We calculated the volume per atom, band gap and density of 13 crystals that contain yttrium. The method was SCAN, and the program was VASP 6.6.1. The calculations do not give the mean atomic mass. We obtain it from the formula.

```
crystal      structure  volume per atom (Å³)  mean atomic mass (u)  band gap (eV)  density (g/cm³)
LiY3Te2S3        P-62m                  38.5                  69.4          1.891              3.0
YSe        zinc blende                  32.2                  83.9          0.000              4.3
YSc            WC type                  28.9                  66.9          0.000              3.8
YPb3        Cu3Au type                  28.3                 177.6          0.000             10.4
Y2CdS4          spinel                  25.3                  59.8          1.546              3.9
YAs          rock salt                  24.6                  81.9          0.000              5.5
YF3          ReO3 type                  20.5                  36.5          7.890              3.0
YPt3        Cu3Au type                  16.7                 168.5          0.000             16.8
YN           rock salt                  14.6                  51.5          0.592              5.8
YAgO3           P6_3cm                  13.6                  49.0          0.000              6.0
YScInN3           I4mm                  13.0                  48.5          1.069              6.2
YSc3InN5          Imm2                  12.3                  40.9          0.980              5.5
YAlO3              R32                  11.3                  32.8          4.816              4.8
```

Crystals with a larger band gap mostly have a lower mean atomic mass. There are exceptions. Among the departures from this tendency is LiY3Te2S3. Its band gap of 1.891 eV exceeds the 0.000 eV of YAgO3, whereas its mean atomic mass (69.4 u) is higher than the 49.0 u found for YAgO3.